Calculated values of elastic constant C44, Debye temperature and minimum optical phonon frequency across crystals of space group P3m1 that contain sulfur

The table that follows reports the elastic constant C44, Debye temperature and minimum optical phonon frequency of 14 crystals of space group P3m1 that contain sulfur, each calculated with PET-OMat-S in UPET.

\begin{tabular}{lrrr}
\hline
crystal & C44 (GPa) & elastic Debye temperature (K) & min. optical phonon at Γ (cm⁻¹) \\
\hline
MgCd2Se2S & 31 & 286.9 & 45.1 \\
Zn6TeSe4S & 23 & 265.9 & 30.2 \\
Hg3Te2S & 12 & 138.0 & 18.6 \\
Hg6Se5S & 13 & 151.4 & 17.1 \\
Mg2ZnTe2S & 12 & 203.2 & 32.8 \\
Mg3HgS4 & 18 & 266.3 & 35.3 \\
Hg3TeS2 & 10 & 140.5 & 17.5 \\
Hg6TeSeS4 & 12 & 152.6 & 14.7 \\
MgSnPbS3 & 40 & 270.1 & 49.4 \\
Hg3SeS2 & 14 & 165.0 & 22.5 \\
Mg2Cd4Te3S3 & 12 & 191.8 & 19.5 \\
Mg2Hg4Te3S3 & 11 & 162.0 & 14.5 \\
Mg5Zn3SeS7 & 19 & 325.9 & 30.0 \\
MgZn2Cd3S6 & 19 & 267.4 & 30.0 \\
\hline
\end{tabular}

Among these crystals, MgSnPbS3 has the highest minimum optical phonon frequency at 49.4 cm⁻¹, while Mg2Hg4Te3S3 has the lowest at 14.5 cm⁻¹. In general, the Debye temperature is higher where the minimum optical phonon frequency is higher, although the trend is not strict. An exception is Hg3Te2S: its minimum optical phonon frequency is higher than that of Mg2Hg4Te3S3 (18.6 cm⁻¹ against 14.5 cm⁻¹), yet its Debye temperature is lower (138.0 K against 162.0 K). The mean minimum optical phonon frequency is 20.0 cm⁻¹ among the 7 crystals that contain mercury and 33.9 cm⁻¹ among the rest.